# Calculated density and volume per atom of crystals that contain carbon

Using UPET with PET-OMat-S, the density and volume per atom were calculated for 14 crystals that contain carbon, and the results are gathered in the table.

| crystal | structure | density (g/cm³) | volume per atom (Å³) |
|---|---|---|---|
| Pb3C | P-4m2 | 9.20 | 28.6 |
| Ge11C | P3m1 | 5.11 | 22.0 |
| Si7C | R3 | 2.72 | 15.9 |
| Ag2CO3 | C2/c | 5.20 | 14.7 |
| Ta2Nb4CN2 | C2 | 10.30 | 13.9 |
| SiGeSn2C4 | P3m1 | 5.79 | 13.9 |
| ZrSiC2 | Cm | 4.84 | 12.3 |
| ZrHf2CN2 | Immm | 11.14 | 12.1 |
| Si4Sn3C9 | P3m1 | 4.98 | 12.0 |
| Hf3Ta3BC5 | Cm | 13.26 | 12.0 |
| HfNbC2 | C2/c | 10.29 | 11.9 |
| TiAl4C4 | P-3m1 | 3.33 | 11.3 |
| WMoC2 | P6_3/mmc | 11.97 | 10.5 |
| CO2 | P6_322 | 2.72 | 8.9 |

The largest volume per atom in the table belongs to Pb3C (28.6 Å³), and the smallest to CO2 (8.9 Å³). No obvious connection between the density and the volume per atom emerges from these values. Density is the mean atomic mass divided by the volume per atom. With the mass in u and the volume in Å³, multiplying by 1.6605 gives the density in g/cm³.

Not all of these crystals need be possible to make, and calculations of this kind cannot settle the question. Some exist only on paper.